**Computed maximum atomic spin moment, degree of spin polarisation near the Fermi level and density of states near the Fermi level across crystals of space group I4/mmm**

Below are 10 crystals of space group I4/mmm with their maximum atomic spin moment, degree of spin polarisation near the Fermi level and density of states near the Fermi level. All values were calculated in FLEUR at the PBEsol level. All crystal structures had first been relaxed with r2SCAN.

```
crystal     max. spin moment of an atom (μB)  degree of spin polarisation (%)  DOS within 0.2 eV of the Fermi level (states/eV per atom)
CaCo2As2                                 0.7                            17.55                                                       0.55
Sr2VO4                                   0.7                            83.92                                                       0.33
VPb2O4                                   0.8                            86.02                                                       0.31
CoNi3                                    1.8                            75.94                                                       1.35
VCu8                                     1.8                            37.87                                                       0.73
TiTa2Cr2C5                               1.8                            48.98                                                       0.50
ThFe2                                    2.1                            56.04                                                       1.25
VAg8                                     2.5                            48.95                                                       0.70
ThMn2                                    2.8                            38.43                                                       1.45
MnNi3                                    3.1                             0.44                                                       1.29
```

On the whole, crystals with a higher density of states near the Fermi level also have a larger maximum atomic spin moment, though not without exception. Against the trend, CoNi3 has a maximum atomic spin moment of 1.8 μB, smaller than the 2.5 μB of VAg8, even though its density of states near the Fermi level of 1.35 states/eV per atom is higher than the 0.70 states/eV per atom of VAg8.